# Minimum direct gaps in crystals that contain magnesium, calculated values

Below are 16 crystals that contain magnesium. The columns give their minimum direct gaps. These values come from r2SCAN+SOC calculations in VASP 6.6.1. All structures had been relaxed with r2SCAN before this step. The column for mean atomic mass needs no calculation. It follows directly from the formula.

| crystal | structure | minimum direct gap (eV) | mean atomic mass (u) |
|---|---|---|---|
| Mg3Hg2Te5 | I-4m2 | 0.826 | 111.21 |
| Mg3Hg2Se5 | I-4m2 | 0.893 | 86.90 |
| MgWN2 | P6_3/mmc | 1.667 | 59.04 |
| MgMoN2 | P6_3/mmc | 1.719 | 37.07 |
| MgTiN2 | P3m1 | 2.113 | 25.05 |
| MgTe | NiAs type | 2.479 | 75.95 |
| MgTe | P4_2/mnm | 2.880 | 75.95 |
| MgSe | NiAs type | 3.127 | 51.64 |
| MgSe | P4_2/mnm | 3.230 | 51.64 |
| MgZrN2 | P3m1 | 3.394 | 35.89 |
| MgHfN2 | P3m1 | 3.668 | 57.70 |
| MgS | P4_2/mnm | 4.056 | 28.18 |
| MgO | P4_2/mnm | 4.158 | 20.15 |
| MgS | NiAs type | 4.432 | 28.18 |
| MgO | CsCl type | 4.579 | 20.15 |
| MgO | NiAs type | 5.367 | 20.15 |

Crystals with a larger minimum direct gap mostly have a lower mean atomic mass. This is a tendency, not a strict rule. Compare MgHfN2 with MgTiN2. The minimum direct gap is larger for MgHfN2, at 3.668 eV against 2.113 eV. The mean atomic mass of MgHfN2, 57.70 u, is nevertheless higher than that of MgTiN2, 25.05 u.

Split the table by whether the crystals contain oxygen. The 3 that do have a mean minimum direct gap of 4.701 eV. The rest have 2.653 eV. The series MgO (NiAs type) 5.367 eV, MgS (NiAs type) 4.432 eV, MgSe (NiAs type) 3.127 eV, MgTe (NiAs type) 2.479 eV replaces one element by the next in its group. Each step lowers the minimum direct gap. The minimum direct gap ranges from 0.826 eV to 5.367 eV. The low end is Mg3Hg2Te5. The high end is MgO (NiAs type).